Using the unnamed code with PBEsol, the change in volume per atom and distance to the site's neighbours were calculated for 17 point defects in crystals that contain tellurium, and the results are collected below.

```
crystal	crystal structure	defect	change in volume (%)	mean distance to neighbours (Å)
ZnCuAgSnTe4	I-4	Ga-doped, cell of 40 atoms	0.54	2.6711
MgCd5Te6	P3m1	Cu-doped, cell of 36 atoms	-1.99	2.5677
Mg4CdTe4Se	R-3m	Bi-doped, cell of 30 atoms	0.54	3.0297
AlAgTe2	I-42d	Zn-doped, cell of 32 atoms	0.26	2.6698
In4CuAg3Te8	P-4	As-doped, cell of 32 atoms	-1.61	2.5231
ZnCu2GeTe4	I-42m	In-doped, cell of 32 atoms	2.06	2.8180
Ge2BiSb3Te8	P1	Mg-doped, cell of 28 atoms	-0.54	3.0006
CsRbIn2Te4	C2	As-doped, cell of 32 atoms	-1.79	2.6443
Zn5CdTe5S	P3m1	In-doped, cell of 48 atoms	0.58	2.8411
HgTe	P3_221	16.7% Sb, +2.25% biaxial strain in the (0001) plane	-1.04	2.7320
Cu2HgSnTe4	I-42m	Zn-doped, cell of 32 atoms	-1.28	2.6633
LaBiTe2O	P4/nmm	As-doped, cell of 30 atoms	-1.04	2.6320
BiSb3Te5Se	P1	I-doped, cell of 30 atoms	1.07	3.2843
ZnCu2SiTe4	I-42m	S-doped, cell of 32 atoms	-2.30	2.3007
AlCdBiTe	R3m	Br-doped, cell of 28 atoms	0.96	2.8982
SbAs5Te7Se2	P3m1	S-doped, cell of 45 atoms	-0.42	2.5612
CdTe	P3_121	V-doped, cell of 24 atoms	-4.86	2.8122
```

Crystals with a larger change in volume per atom tend to have a larger distance to the site's neighbours as well. S-doped SbAs5Te7Se2 and V-doped CdTe run against this tendency. The change in volume per atom of S-doped SbAs5Te7Se2 is larger (−0.42 % against −4.86 %), yet its distance to the site's neighbours is smaller (2.5612 Å against 2.8122 Å). Among the crystals listed, In-doped ZnCu2GeTe4 has the largest change in volume per atom (2.06 %) and V-doped CdTe the smallest (−4.86 %).